## Maximum zone-centre phonon frequency without LO shift, elastic constant C44, mean nearest-neighbour distance and minimum optical phonon frequency calculated for crystals that contain fluorine

Here the maximum zone-centre phonon frequency without LO shift, elastic constant C44, mean nearest-neighbour distance and minimum optical phonon frequency of 17 crystals that contain fluorine are shown. Each value was calculated in UPET, with PET-MAD-S 1.6 as the method.

| crystal | max. phonon at Γ, no LO shift (cm⁻¹) | C44 (GPa) | mean nearest-neighbour distance (Å) | min. optical phonon at Γ (cm⁻¹) |
|---|---|---|---|---|
| GaInF6 (R-3) | 617.9 | 53 | 1.91 | 137.5 |
| Ga2In2N3F3 (R3) | 761.2 | 24 | 1.98 | 65.9 |
| NaInGeF6 (F-43m) | 599.6 | 11 | 1.99 | 69.9 |
| NaAsNF (R3m) | 585.2 | 33 | 2.09 | 110.0 |
| Na3Li2F5 (R-3m) | 564.2 | 39 | 2.16 | 83.4 |
| Cs2SnF6 (Fm-3m) | 551.7 | 18 | 2.26 | 68.5 |
| RbLuF4 (R-3m) | 468.4 | 30 | 2.28 | 65.0 |
| SrAlS2F (P4/mmm) | 381.6 | 62 | 2.34 | 107.0 |
| CaF2 (fluorite) | 316.3 | 26 | 2.36 | 244.7 |
| Cs2CuBiF6 (P4/mmm) | 378.5 | 17 | 2.39 | -29.7 |
| SrCdF4 (P4/nmm) | 393.2 | 16 | 2.40 | 50.0 |
| HgPbF3 (R3c) | 325.1 | 10 | 2.42 | -147.7 |
| Ag2BrF (R-3m) | 167.5 | 11 | 2.60 | 63.1 |
| CaMgBiF (P4/nmm) | 307.0 | 22 | 2.66 | 68.8 |
| CsTlBrF (P4mm) | 221.5 | 2 | 2.85 | 21.7 |
| LaTeF (P4/nmm) | 258.1 | 33 | 2.85 | 62.5 |
| K2ClF (P4/mmm) | 230.3 | 9 | 2.97 | -69.1 |

As a rule, crystals with a higher minimum optical phonon frequency are seen to have a higher elastic constant C44 as well, although there are exceptions. An exception to this tendency is formed by NaInGeF6 and LaTeF. The minimum optical phonon frequency of NaInGeF6 is higher (69.9 cm⁻¹ against 62.5 cm⁻¹), yet its elastic constant C44 (11 GPa) is lower than that of LaTeF (33 GPa). The elastic constant C44 ranges from 2 GPa for CsTlBrF to 62 GPa for SrAlS2F. For the 3 crystals that contain caesium, the elastic constant C44 averages 12 GPa. The remaining crystals average 27 GPa. Imaginary phonon frequencies are reported in the table as negative values. It follows from such a value that the structure is unstable in its present form.